## Crystals of space group P3m1 that contain phosphorus: minimum direct gaps

The minimum direct gaps listed here for 11 crystals of space group P3m1 that contain phosphorus are calculated values (HSE06@PBE, GPAW). Relaxation of the structures had been done earlier, with PBE. The mean atomic mass follows directly from each formula and is not an output of the calculations.

| crystal | mean atomic mass (u) | minimum direct gap (eV) |
|---|---|---|
| Al6Sb2As3P | 55.1 | 1.01 |
| AlGaSbP | 62.4 | 0.76 |
| Ga3InP4 | 56.0 | 1.55 |
| Na3Li3P2 | 19.0 | 1.81 |
| Al5GaP6 | 32.5 | 2.95 |
| B2SbP | 43.6 | 1.79 |
| AlBPN | 20.7 | 2.12 |
| Al3In3As5P | 69.2 | 1.13 |
| AlGa4InP6 | 50.5 | 1.66 |
| Ga6As5P | 68.7 | 1.06 |
| GaBPN | 31.4 | 1.25 |

Crystals with a larger minimum direct gap tend to have a lower mean atomic mass. An exception: Al5GaP6 has a larger minimum direct gap than Na3Li3P2 (2.95 eV against 1.81 eV), yet its mean atomic mass is higher (32.5 u against 19.0 u). Likewise, B2SbP has a larger minimum direct gap than GaBPN (1.79 eV vs. 1.25 eV), while its mean atomic mass is higher (43.6 u vs. 31.4 u). Although Na3Li3P2 and B2SbP almost match in minimum direct gap, at 1.81 eV and 1.79 eV, their mean atomic masses differ clearly, at 19.0 u and 43.6 u. No crystal in the table exceeds Al5GaP6 in minimum direct gap (2.95 eV), and none falls below AlGaSbP (0.76 eV). Mean minimum direct gap: 1.07 eV for the 3 crystals that contain arsenic, 1.74 eV for the remaining ones.

Such calculations cannot tell whether all of these crystals can be prepared. Some of them are known only on paper.